**Crystals of three elements: computed band gap and transverse speed of sound**

I calculated the band gap and transverse speed of sound of 17 crystals of three elements with LDA in CP2K 2026.2. The results are in the table.

| crystal | band gap (eV) | transverse speed of sound (km/s) |
|---|---|---|
| GaB2P3 (Imm2) | 0.36 | 5.44 |
| Al4PN3 (P-43m) | 0.00 | 5.43 |
| MgGeO3 (R-3) | 4.12 | 4.61 |
| Sc3AlN4 (P-43m) | 2.50 | 3.81 |
| Ga4P3N (P-43m) | 0.00 | 3.63 |
| Al4SbAs3 (P-43m) | 0.77 | 3.15 |
| Ge3Se2S (Immm) | 0.00 | 3.13 |
| AlGa2As3 (I-4m2) | 0.87 | 3.04 |
| CaIn2O4 (spinel) | 2.03 | 2.63 |
| In2PN (P-4m2) | 0.00 | 2.54 |
| Cd3Se2S (Immm) | 0.00 | 2.30 |
| Zn2TeSe (P-4m2) | 0.91 | 2.23 |
| Zn2CdSe3 (P3m1) | 0.66 | 2.09 |
| ZnCd2Te3 (P3m1) | 0.71 | 1.73 |
| Cd4Te3Se (Amm2) | 0.29 | 1.61 |
| In2IBr (Amm2) | 0.65 | 1.39 |
| Hg4TeS3 (P-43m) | 0.00 | 1.33 |

GaB2P3 has the highest transverse speed of sound in the table (5.44 km/s). The lowest transverse speed of sound belongs to Hg4TeS3 (1.33 km/s). The band gap does not follow the transverse speed of sound in any clear way in this set. The 4 crystals that contain phosphorus have a mean transverse speed of sound of 4.26 km/s. For the others the mean is 2.54 km/s.

The band gaps from LDA are usually smaller than measured band gaps.